PBEsol calculations in VASP supply the net spin moment per atom, density of states near the Fermi level and volume per atom for the 8 crystals that contain cobalt of this table. The mean atomic mass is not a calculated result but follows from the formula.

```
crystal              net moment per atom (μB)  DOS within 0.2 eV of the Fermi level (states/eV per atom)  volume per atom (Å³)  mean atomic mass (u)
FeCo2 (P-6m2)                             1.5                                                       1.48                 10.36                  57.9
AlCo2Ni (C2/m)                            0.7                                                       1.30                 10.97                  50.9
CoCu8 (I4/mmm)                            0.1                                                       0.71                 11.23                  63.0
CoPd (P3m1)                               1.1                                                       0.93                 12.71                  82.7
Ti3Co3SiGe2 (P-62m)                       0.0                                                       0.85                 13.00                  54.9
CoRhAs (P-62m)                            0.4                                                       1.20                 13.38                  78.9
SrCoPO2 (P4/mmm)                          0.2                                                       0.78                 13.71                  41.9
Co3GeSnS2 (R-3m)                          0.1                                                       0.60                 14.00                  61.8
```

A higher density of states near the Fermi level mostly goes with a larger net spin moment per atom. Ti3Co3SiGe2 has a higher density of states near the Fermi level than CoCu8 (0.85 states/eV per atom against 0.71 states/eV per atom). Its net spin moment per atom, at 0.0 μB, is nevertheless smaller than the 0.1 μB of CoCu8. FeCo2 has the highest density of states near the Fermi level in the table (1.48 states/eV per atom). The lowest belongs to Co3GeSnS2 (0.60 states/eV per atom).